The following table covers 9 point defects in crystals that contain nitrogen. The distance to the site's neighbours and substitution energy given there were calculated in SevenNet 0.13.0 with SevenNet-0.

```
crystal	crystal structure	defect	mean distance to neighbours (Å)	substitution energy (eV)
TiN	NiAs type	C-doped, cell of 36 atoms	2.12	1.70
MoN	P6_3/mmc	C-doped, cell of 32 atoms	2.14	0.40
ScN	rock salt	Ga-doped, cell of 32 atoms	2.24	3.68
Hf3Ti3C2N4	Cm	Zr-doped, cell of 36 atoms	2.26	0.33
Hf2CN	C2/m	Ti-doped, cell of 32 atoms	2.27	0.36
Sc2InN3	I4/mmm	O-doped, cell of 30 atoms	2.32	-2.37
Zr3HfN4	P-6m2	O-doped, cell of 32 atoms	2.34	-1.52
ZrHf3N4	Pm-3m	O-doped, cell of 32 atoms	2.39	-0.99
Li5GaTeN2	P4/mmm	As-doped, cell of 36 atoms	2.78	0.14
```

In the table, Ga-doped ScN has the highest substitution energy and O-doped Sc2InN3 the lowest substitution energy, with values of 3.68 eV and -2.37 eV respectively. Crystals with a higher substitution energy tend, on the whole, to have a smaller distance to the site's neighbours. This does not hold for As-doped Li5GaTeN2 and O-doped Sc2InN3. The substitution energy of As-doped Li5GaTeN2 is higher, at 0.14 eV against -2.37 eV, but its distance to the site's neighbours is larger, at 2.78 Å against 2.32 Å.